Crystals that contain zinc: calculated mean nearest-neighbour distance, formation energy, density and band gap

Using LDA in SIESTA, we calculated the mean nearest-neighbour distance, formation energy, density and band gap of 9 crystals that contain zinc, which the table below summarizes.

```
crystal,structure,mean nearest-neighbour distance (Å),formation energy (eV/atom),density (g/cm³),band gap (eV)
MgZn3O4,P3m1,1.9540,-2.08,5.13,1.424
Zn3CdO4,Pm-3m,2.1755,-1.55,7.51,0.000
MgZn2S3,P3m1,2.3312,-1.04,3.46,2.446
NaZnHBr2,Pmmm,2.3743,-1.03,4.43,1.432
ZnCd2S3,C2,2.3910,-0.76,4.81,1.431
ZnAlGaSe4,I-4,2.4123,-0.70,4.90,1.881
MgZn7Si4,P-43m,2.4963,0.17,5.03,0.000
CaZnCu4,P-6m2,2.5140,-0.13,6.99,0.000
ZnPb4Se5,I4/mmm,2.7875,-0.49,8.08,0.226
```

The mean nearest-neighbour distance is largest for ZnPb4Se5 (2.7875 Å) and smallest for MgZn3O4 (1.9540 Å). The mean nearest-neighbour distance mostly increases together with the formation energy. The trend does not hold for MgZn7Si4 and ZnPb4Se5. Although the formation energy of MgZn7Si4 is higher (0.17 eV/atom compared with -0.49 eV/atom), its mean nearest-neighbour distance is smaller, at 2.4963 Å against 2.7875 Å.

Band gaps calculated with LDA are usually smaller than measured ones.